## Calculated Poisson's ratio, longitudinal speed of sound and Young's modulus for crystals of four elements

The table lists the Poisson's ratio, longitudinal speed of sound and Young's modulus of 15 crystals of four elements, calculated with PET-OMAD-S+D3(BJ) in UPET.

| crystal | structure | Poisson's ratio | longitudinal speed of sound (km/s) | Young's modulus (GPa) |
|---|---|---|---|---|
| NaInCd2Se4 | I-42m | 0.4092 | 3.34 | 24.26 |
| Mg2ZnCdSe4 | P3m1 | 0.3804 | 4.05 | 39.58 |
| Zn2CdHg2Te5 | Imm2 | 0.3600 | 3.15 | 41.15 |
| AlInBiP | Pm | 0.3450 | 3.76 | 52.25 |
| In4GeSb2Te | I-42m | 0.3379 | 3.42 | 44.67 |
| Mg2SiSnN4 | I-4 | 0.3188 | 7.40 | 170.72 |
| Zn6TeSe3S2 | C2 | 0.3185 | 4.49 | 75.12 |
| GaBiTeO6 | P312 | 0.3092 | 5.60 | 163.07 |
| AlGaInP3 | P3m1 | 0.2995 | 5.69 | 94.92 |
| Ga4In2AsP5 | Cm | 0.2926 | 5.13 | 94.34 |
| Ga6SbAsP4 | Cm | 0.2625 | 5.21 | 107.17 |
| YScInN3 | Imm2 | 0.2541 | 7.12 | 272.35 |
| Ba2TiSnO6 | Fm-3m | 0.2399 | 6.68 | 259.34 |
| YSc2InN4 | I-4m2 | 0.2248 | 7.67 | 308.40 |
| Zr3HfSi4Se4 | I4mm | 0.2245 | 5.77 | 205.32 |

The longitudinal speed of sound and the Young's modulus mostly rise together across the table. The tendency fails for Mg2ZnCdSe4 and In4GeSb2Te. Although Mg2ZnCdSe4 has the higher longitudinal speed of sound, 4.05 km/s against 3.42 km/s, its Young's modulus of 39.58 GPa is lower than the 44.67 GPa of In4GeSb2Te.